## Results for crystals of three elements: density, mean nearest-neighbour distance and maximum atomic spin moment

Below are the density, mean nearest-neighbour distance and maximum atomic spin moment of 12 crystals of three elements. They were calculated, not measured. The method was PBE, and the program was the unnamed code. The mean atomic mass depends only on the formula. It is not an output of the calculations.

| crystal | density (g/cm³) | mean nearest-neighbour distance (Å) | mean atomic mass (u) | max. spin moment of an atom (μB) |
|---|---|---|---|---|
| ZrMnF6 (Fm-3m) | 3.012 | 2.0393 | 32.52 | 4.220 |
| MnZn4Se5 (R3m) | 4.925 | 2.4878 | 71.13 | 4.204 |
| Mn2FeO3 (P-3m1) | 5.595 | 2.1936 | 35.62 | 4.021 |
| CrCuAs (P-62m) | 6.927 | 2.5233 | 63.49 | 3.461 |
| Al3FeCo4 (Im-3m) | 6.684 | 2.4677 | 46.57 | 2.666 |
| MnFePd (I4mm) | 9.189 | 2.5746 | 72.40 | 2.554 |
| Cr2Fe2Ni (Fmm2) | 8.021 | 2.4430 | 54.88 | 2.447 |
| NiPtF6 (R-3) | 5.992 | 1.9793 | 45.97 | 1.606 |
| NbCr3C4 (Pmmm) | 6.547 | 2.0747 | 37.12 | 1.434 |
| Al7Co4Ag3 (P3m1) | 6.114 | 2.5360 | 53.44 | 1.250 |
| FeHSe2 (P-1) | 5.278 | 2.0781 | 53.70 | 1.075 |
| Co3RuSi4 (R3) | 6.996 | 2.3235 | 48.78 | 0.298 |

The mean nearest-neighbour distance ranges from 1.9793 Å for NiPtF6 to 2.5746 Å for MnFePd. In most pairs of crystals, the one with the higher mean atomic mass also has the larger mean nearest-neighbour distance. Compare FeHSe2 with Al3FeCo4. FeHSe2 has the higher mean atomic mass of the two, 53.70 u against 46.57 u. Its mean nearest-neighbour distance is still smaller, 2.0781 Å against 2.4677 Å. This pair is an exception.

The volumes here come from PBE. They are usually slightly larger than measured, so the densities are slightly too low.